### Table of band gap and formation energy for crystals of space group Pnnm

For 8 crystals of space group Pnnm, the band gap and formation energy were calculated with PBE using SIESTA. The values are given below. Unlike the other columns, the mean atomic mass is taken from the formula rather than from the calculations.

```
crystal  band gap (eV)  formation energy (eV/atom)  mean atomic mass (u)
CoCuGe2          0.000                      0.0218                 66.93
PtGe2            0.000                     −0.2752                113.45
CoNiSn2          0.000                     −0.0414                 88.76
AgAs2            0.000                      0.1786                 85.90
FeAs2            0.233                     −0.1520                 68.56
OsAs2            0.488                     −0.1041                113.36
InS              1.546                     −0.5452                 73.44
GaHO2            3.028                     −1.5413                 25.68
```

A higher formation energy mostly goes together with a smaller band gap in this table. Exceptions exist, such as OsAs2 compared with PtGe2. The formation energy of OsAs2 (−0.1041 eV/atom) is higher than that of PtGe2 (−0.2752 eV/atom), but its band gap (0.488 eV) is larger than 0.000 eV.